### Computed band gap, elastic constant C13 and elastic constant C12 of selected crystals that contain caesium

For 6 crystals that contain caesium, the band gap, elastic constant C13 and elastic constant C12 were calculated with PBEsol using VASP, and the results are given below.

| crystal | structure | band gap (eV) | C13 (GPa) | C12 (GPa) |
|---|---|---|---|---|
| CsCd4AsN2 | P4/mmm | 0.0 | 16.58 | 29 |
| Cs2Se | P6_3/mmc | 2.0 | 6.09 | 23 |
| CsAu3O2 | P-3m1 | 1.7 | 7.12 | 15 |
| Cs5Sr2Sb3 | I4/mmm | 0.4 | 9.39 | 11 |
| CsCdSb | P4/nmm | 0.0 | 12.05 | 9 |
| CsGeI2Cl | P4/mmm | 0.2 | 11.19 | 5 |

Crystals with a higher elastic constant C13 mostly have a smaller band gap. With PBEsol, calculated band gaps usually fall below the measured values.